The table lists 15 point defects in crystals that contain hydrogen together with their distance to the site's neighbours and change in volume per atom. All values were calculated with PET-OMat-S in UPET.

| crystal | crystal structure | defect | mean distance to neighbours (Å) | change in volume (%) |
|---|---|---|---|---|
| KCuH3 | I4/mcm | Ba-doped, cell of 40 atoms | 2.7691 | 0.7 |
| BaH2 | Pnma | Ca-doped, cell of 24 atoms | 2.6677 | -4.6 |
| NaH | I4/mmm | Ba-doped, +1% biaxial strain in the (001) plane, cell of 32 atoms | 2.6099 | 3.9 |
| SrAlSnH | P3m1 | Si-doped, cell of 36 atoms | 2.5231 | -1.7 |
| LaCeH4 | R-3m | 14.3% Sr | 2.5120 | 1.3 |
| CaPbH4 | Pmn2_1 | La-doped, cell of 24 atoms | 2.4213 | 2.9 |
| Ba2NaLiH6 | Fm-3m | Pb-doped, cell of 40 atoms | 2.2876 | 3.7 |
| MnNiHO3 | Cmc2_1 | Au-doped, cell of 24 atoms | 2.1860 | 2.4 |
| Zr4H7O | P-43m | Nb-doped, cell of 24 atoms | 2.0488 | -1.6 |
| HfH2 | I4/mmm | W-doped, cell of 48 atoms | 1.9455 | -1.1 |
| BaSrLi2H6 | P4/mmm | 16.7% O | 1.8794 | 0.8 |
| SrLiTiH6 | F-43m | Zn-doped, cell of 36 atoms | 1.8694 | -1.4 |
| NaLiGaH2 | I4mm | Zn-doped, cell of 25 atoms | 1.8430 | -0.9 |
| AgHF2 | R-3m | Cl-doped, cell of 32 atoms | 1.7615 | 3.6 |
| AlH3 | Pnnm | 16.7% Ge | 1.7356 | 3.3 |

Does the change in volume per atom follow the distance to the site's neighbours? For these crystals, no clear pattern emerges. Look at the column for the distance to the site's neighbours. Its largest entry, 2.7691 Å, is that of Ba-doped KCuH3. Its smallest entry, 1.7356 Å, is that of AlH3 with 16.7% Ge. Of the crystals in the table, 4 contain lithium. Their average distance to the site's neighbours is 1.9698 Å. For the remaining crystals the average is 2.2891 Å.